Here we compare 6 crystals that contain lanthanum in terms of their band gaps. The values were computed with HSE06@PBE, using GPAW. These calculations start from structures previously relaxed with r2SCAN. Only the mean atomic mass is not a calculated quantity here. It is determined by the chemical formula.

```json
[
  {"crystal": "LaLuMgO4 (Aem2)", "mean atomic mass (u)": 57.5, "band gap (eV)": 5.810},
  {"crystal": "LaLuSe3 (C2/m)", "mean atomic mass (u)": 110.2, "band gap (eV)": 1.771},
  {"crystal": "La2O3 (Ia-3)", "mean atomic mass (u)": 65.2, "band gap (eV)": 5.136},
  {"crystal": "NaLaTe2 (R-3m)", "mean atomic mass (u)": 104.3, "band gap (eV)": 2.079},
  {"crystal": "LaLuS3 (C2/m)", "mean atomic mass (u)": 82.0, "band gap (eV)": 2.923},
  {"crystal": "LaLuO3 (C2/m)", "mean atomic mass (u)": 72.4, "band gap (eV)": 5.726}
]
```

In this set, no crystal exceeds LaLuMgO4 in band gap (5.810 eV), and none falls below LaLuSe3 (1.771 eV). There is a general tendency for the mean atomic mass to be lower where the band gap is larger.

One exception is LaLuO3: its band gap of 5.726 eV is larger than that of La2O3 (5.136 eV), but its mean atomic mass, 72.4 u, is higher than the 65.2 u of La2O3. In the series LaLuO3 5.726 eV, LaLuS3 2.923 eV, LaLuSe3 1.771 eV, only one element changes, moving down a group of the periodic table, and the band gap falls at every step.